**Crystals of space group Imm2: calculated density and mean nearest-neighbour distance**

We calculated the density and mean nearest-neighbour distance of 10 crystals of space group Imm2 with PET-MAD-S 1.6 in UPET 0.3.1. The results are collected in the table. The mean atomic mass is not a calculated result but follows directly from the formula.

| crystal | mean atomic mass (u) | density (g/cm³) | mean nearest-neighbour distance (Å) |
|---|---|---|---|
| SnPb4Te4Se | 153.69 | 7.6 | 3.18 |
| Hf3TiVN5 | 70.43 | 10.9 | 2.18 |
| AlGa2As3 | 65.20 | 4.7 | 2.45 |
| Ti3Ag | 62.87 | 6.1 | 2.78 |
| Si4Ge4PbC | 62.21 | 5.0 | 2.31 |
| Nb2P2SeS | 59.80 | 5.9 | 2.50 |
| Al3Ga2As3P2 | 50.71 | 3.9 | 2.41 |
| Ga5P4N | 48.65 | 4.4 | 2.20 |
| K2TaNbO6 | 44.80 | 5.7 | 2.08 |
| Ti3MoCN | 44.26 | 5.8 | 2.05 |

As a tendency, the mean nearest-neighbour distance is larger for the crystals with a higher mean atomic mass. The tendency fails for Hf3TiVN5 and Nb2P2SeS. Although Hf3TiVN5 has the higher mean atomic mass, 70.43 u against 59.80 u, its mean nearest-neighbour distance of 2.18 Å is smaller than the 2.50 Å of Nb2P2SeS. Of the crystals listed, SnPb4Te4Se has the largest mean nearest-neighbour distance (3.18 Å) and Ti3MoCN the smallest (2.05 Å).